The table below lists the transverse speed of sound, shear modulus, density and Poisson's ratio of 15 crystals that contain magnesium, calculated with MACE-MPA-0 in MACE 0.3.16.

\begin{tabular}{lrrrrr}
\hline
crystal & structure & transverse speed of sound (km/s) & shear modulus (GPa) & density (g/cm³) & Poisson's ratio \\
\hline
Na2Mg2SbP & Cm & 2.28 & 12.1 & 2.34 & 0.30 \\
KMg2InS4 & I-42m & 2.08 & 11.4 & 2.65 & 0.35 \\
CaMgSi2O6 & R-3 & 4.85 & 73.4 & 3.12 & 0.26 \\
MgTiAl2O6 & P4/mmm & 5.43 & 114.0 & 3.86 & 0.25 \\
Mg4Ni3 & C2/m & 2.49 & 24.5 & 3.97 & 0.34 \\
CaMg3CdO5 & Imm2 & 4.12 & 75.2 & 4.43 & 0.26 \\
MgZn5TeSe3S2 & Pm & 2.21 & 21.9 & 4.49 & 0.31 \\
MgZn2Te2Se & Cm & 1.98 & 18.1 & 4.64 & 0.31 \\
MgAg2SiSe4 & I-4 & 1.66 & 12.9 & 4.69 & 0.37 \\
Mg2ZnGeO4 & P4/mmm & 3.25 & 50.0 & 4.75 & 0.34 \\
Mg3CdSiSnO8 & R3m & 3.63 & 62.9 & 4.77 & 0.32 \\
MgCd & P4/mmm & 1.47 & 11.4 & 5.23 & 0.36 \\
MgZn2Se3 & P-3m1 & 2.54 & 35.4 & 5.49 & 0.28 \\
Mg2Pt & antifluorite & 1.87 & 23.1 & 6.61 & 0.34 \\
Mg3Hg5O8 & Pm & 1.56 & 19.1 & 7.90 & 0.40 \\
\hline
\end{tabular}

Among these crystals, Mg3Hg5O8 has the highest Poisson's ratio, at 0.40, and MgTiAl2O6 the lowest, at 0.25. The Poisson's ratio and the transverse speed of sound tend to move in opposite directions: where the Poisson's ratio is higher, the transverse speed of sound is mostly lower. The trend does not hold for Mg4Ni3 and MgZn2Te2Se. Although the Poisson's ratio of Mg4Ni3 is higher, at 0.34 compared with 0.31, its transverse speed of sound is higher: 2.49 km/s against 1.98 km/s.